## Crystals that contain mercury: band gaps

For 9 crystals that contain mercury, band gaps were computed with GPAW 26.7.0 at the HSE06@PBE level and are collected below. All structures had previously been relaxed at the LDA level. Mean atomic masses follow directly from the chemical formulae and were not computed.

<table>
<tr><th>crystal</th><th>mean atomic mass (u)</th><th>band gap (eV)</th></tr>
<tr><td>Cd5HgTe6 (P3m1)</td><td>127</td><td>1.179</td></tr>
<tr><td>Zn5CdHg2S8 (Pm)</td><td>69</td><td>2.112</td></tr>
<tr><td>Zn5Cd2HgS8 (Pm)</td><td>63</td><td>2.381</td></tr>
<tr><td>MgHgSe2 (P3m1)</td><td>96</td><td>1.168</td></tr>
<tr><td>Hg4ICl7 (Pm)</td><td>98</td><td>1.600</td></tr>
<tr><td>Mg2HgSeS2 (Cm)</td><td>65</td><td>2.659</td></tr>
<tr><td>ZnCdHgS3 (Imm2)</td><td>79</td><td>1.734</td></tr>
<tr><td>Cd2HgCl6 (Immm)</td><td>71</td><td>3.075</td></tr>
<tr><td>Zn5HgTe6 (P3m1)</td><td>108</td><td>1.522</td></tr>
</table>

The largest band gap in the table belongs to Cd2HgCl6 (3.075 eV), the smallest to MgHgSe2 (1.168 eV). In general, mean atomic mass falls as band gap rises in this set.

Compared with Zn5Cd2HgS8, Cd2HgCl6 has a larger band gap (3.075 eV versus 2.381 eV) and yet a higher mean atomic mass (71 u versus 63 u). Nearly the same band gap (1.179 eV, 1.168 eV) does not imply similar mean atomic mass, as Cd5HgTe6 (127 u) and MgHgSe2 (96 u) show.